The following table reports calculated maximum gap near the Fermi level and maximum atomic spin moment for 9 point defects in crystals that contain oxygen, obtained with PBEsol+U in SIESTA 5.4.2. Structural relaxation had been carried out separately with PBEsol before the properties were computed.

```
crystal    crystal structure                                                                    defect  max. gap near the Fermi level (eV)  max. spin moment of an atom (μB)
K2NiO2                I4/mmm  Cu interstitial, −1% biaxial strain in the (001) plane, cell of 26 atoms                               0.786                               1.4
Ta3VO10                   Pm                                                                     10% F                               0.394                               1.0
ScAlCu2O4               P2/m                                          O interstitial, cell of 33 atoms                               0.920                               0.4
FeBO3                   R-3c                                                In-doped, cell of 40 atoms                               2.147                               4.2
Si3GeO8                   C2                                         Cu interstitial, cell of 25 atoms                               1.811                               0.3
TiSiO4                  P321                                                                   4.17% N                               2.918                               0.8
Li2CrO4                 Cmcm                                 O vacancy (2-fold site), cell of 27 atoms                               1.395                               1.6
LiMgVO4                 Cmcm                                               V vacancy, cell of 27 atoms                               1.549                               1.3
Li2AlFeO4             Pmn2_1                                                 S-doped, cell of 32 atoms                               1.949                               4.1
```

With a maximum atomic spin moment of 4.2 μB, In-doped FeBO3 stands at the upper end of the range, while the Cu interstitial in Si3GeO8, at 0.3 μB, marks the lower end. No systematic correlation between the maximum atomic spin moment and the maximum gap near the Fermi level is apparent in these data.